## Results for sheets that contain molybdenum: band gap and layer spacing

The table lists the band gap and layer spacing of 7 sheets that contain molybdenum, calculated with optB88-vdW in CP2K.

```
crystal	form	band gap (eV)	layer spacing (Å)
ReMoS4	2 layers	0.0	6.201
MoS2	2 layers	1.2	6.239
Mo2SeS3	2 layers	1.0	6.256
MoTeS	parallel, S over Mo	0.0	6.635
WMoSe4	2 layers	1.3	6.668
MoTe2	3 layers	0.8	7.236
WMoBr4O4	2 layers	0.7	8.524
```

WMoBr4O4 had the largest layer spacing in the table (8.524 Å), and ReMoS4 had the smallest layer spacing (6.201 Å). In these results, layer spacing and band gap did not appear to be related in any clear way. The layer spacing of ReMoS4 (6.201 Å) was close to that of MoS2 (6.239 Å). Their band gap, however, was clearly different, at 0.0 eV and 1.2 eV.